Listed in this table are 6 crystals of space group P3m1, together with their volume per atom and net spin moment per atom. All values were calculated with PBEsol using the unnamed plane-wave code.

| crystal | volume per atom (Å³) | net moment per atom (μB) |
|---|---|---|
| Zn5Cd2CuO8 | 12.653 | 0.0 |
| KErZnH6 | 9.855 | 0.3 |
| TbYZr2Cu4Ru4 | 16.075 | 0.5 |
| FeCo3Si2 | 10.376 | 0.6 |
| Cr5P4I4 | 20.727 | 1.0 |
| Fe3Co10Ni | 10.508 | 1.6 |

No clear relation between the net spin moment per atom and the volume per atom can be discerned in this table. Of the crystals in the table, Cr5P4I4 has the largest volume per atom, at 20.727 Å³, and KErZnH6 the smallest, at 9.855 Å³.